## Crystals of space group Immm that contain tellurium compared by lattice parameter b, band gap and lattice parameter c

Collected here are 6 crystals of space group Immm that contain tellurium together with their lattice parameter b, band gap and lattice parameter c, as calculated in the unnamed plane-wave code with r2SCAN. Whether each of these crystals can be made is not something these calculations can decide, and some of them have so far existed only on paper.

| crystal | b (Å) | band gap (eV) | c (Å) |
|---|---|---|---|
| In3SbTe2 | 6.1459 | 0.0 | 13.1545 |
| HgPb2TeSe2 | 6.0843 | 0.0 | 13.0351 |
| ZnPb2TeSe2 | 6.0716 | 0.0 | 12.8662 |
| Sr2NiTeO6 | 5.4667 | 1.6 | 9.7409 |
| MgPb2TeSe2 | 6.1095 | 0.6 | 12.9896 |
| Sc2TeS2 | 5.0923 | 1.1 | 12.6328 |

Averaged over the 3 crystals that contain lead, the band gap comes to 0.2 eV. For the remaining crystals the mean is 0.9 eV. The band gap and the lattice parameter c largely run against each other: a larger band gap usually comes with a smaller lattice parameter c. MgPb2TeSe2 and ZnPb2TeSe2 provide a counterexample. The band gap of MgPb2TeSe2 is larger (0.6 eV against 0.0 eV), but the lattice parameter c of MgPb2TeSe2 is larger (12.9896 Å against 12.8662 Å).